For 15 crystals of space group Pmma, we calculated Debye temperature and volume per atom with PET-OMat-S in UPET 0.3.1. The results are in the table.

| crystal | elastic Debye temperature (K) | volume per atom (Å³) |
|---|---|---|
| AgHgSCl | 113 | 27.24 |
| ThErAu2 | 131 | 25.08 |
| Pt2SiGe | 255 | 15.75 |
| RuW | 301 | 15.01 |
| ZrPtSi2 | 336 | 16.63 |
| Fe2CoPd | 349 | 12.73 |
| LiZnFe2As2 | 366 | 14.43 |
| CoNiAs2 | 368 | 14.06 |
| IrW | 381 | 15.19 |
| HfNiSi2 | 385 | 15.01 |
| Si4GeSn | 410 | 23.18 |
| Al2CoNi | 417 | 11.83 |
| TiNbCo4 | 506 | 12.44 |
| TiCo4Mo | 510 | 12.10 |
| FeCoB2 | 736 | 7.86 |

The Debye temperature is highest for FeCoB2, with 736 K, and lowest for AgHgSCl, with 113 K. A higher Debye temperature tends to go with a smaller volume per atom. Si4GeSn and Fe2CoPd break the trend. With 410 K, the Debye temperature of Si4GeSn is higher than the 349 K of Fe2CoPd. The volume per atom of Si4GeSn is larger, though: 23.18 Å³ against 12.73 Å³. The Debye temperature of Si4GeSn is 410 K, close to the 417 K of Al2CoNi. Yet the volume per atom is 23.18 Å³ for Si4GeSn and 11.83 Å³ for Al2CoNi. For the 6 crystals that contain cobalt, the Debye temperature averages 481 K. The remaining crystals average 298 K.